The numbers in this table are calculated, not measured: minimum optical phonon frequency, mean nearest-neighbour distance and minimum direct gap for 12 crystals of four elements, from PBEsol runs in Quantum ESPRESSO 7.5.

| crystal | structure | min. optical phonon at Γ (cm⁻¹) | mean nearest-neighbour distance (Å) | minimum direct gap (eV) |
|---|---|---|---|---|
| GePbTeSe | R3m | 54.82 | 2.913 | 0.38 |
| RbMg2AsSe | I-4m2 | 31.60 | 2.671 | 0.66 |
| MgCdTeSe | P3m1 | 33.98 | 2.641 | 0.76 |
| MgPbSeS | P-6m2 | 37.51 | 2.798 | 0.88 |
| Cs2TiAg2Te4 | P4_2/mcm | 25.77 | 2.931 | 1.13 |
| BaTiSO2 | Pmm2 | -68.00 | 2.165 | 1.49 |
| Y2AlInN4 | P2/m | 37.94 | 2.250 | 1.52 |
| Sc2GaInN4 | Pmm2 | -28.44 | 2.189 | 1.72 |
| Ca2ScNbO6 | Pmm2 | 16.36 | 2.004 | 2.59 |
| Sr2NbAlO6 | Fm-3m | -52.06 | 2.082 | 3.06 |
| HfSi4GeN8 | F-43m | 183.35 | 1.897 | 3.17 |
| BaAl2B2O7 | R32 | 37.54 | 1.566 | 4.76 |

In this table, minimum optical phonon frequency and mean nearest-neighbour distance don't show any clear relation. With minimum optical phonon frequency values of 37.94 cm⁻¹ and 37.54 cm⁻¹, Y2AlInN4 and BaAl2B2O7 are almost level, yet their mean nearest-neighbour distances differ clearly (2.250 Å against 1.566 Å). The table gives the phonon frequencies. Keep in mind that a negative number here is an imaginary frequency, which means the structure is unstable in this form.